Using FLEUR, the band gaps were calculated at the WC level for 8 crystals of space group C2/m that contain oxygen, and the values are summarised in the following table. Structural relaxation had been performed separately, using PBE, before the properties were calculated. Mean atomic masses were computed from the chemical formulae and do not depend on the calculations.

```
crystal	mean atomic mass (u)	band gap (eV)
CrPtO2	69.77	0.000
Co3Pd2PtO6	56.73	0.000
Sr2TaInO6	56.70	3.720
HgSiO3	55.33	0.381
CrPdO2	47.60	0.000
Y2Si2O7	31.45	4.748
Mg8ZnCdO10	26.61	2.569
LiNiO2	24.41	0.000
```

No clear relationship between the band gap and the mean atomic mass is apparent in this table.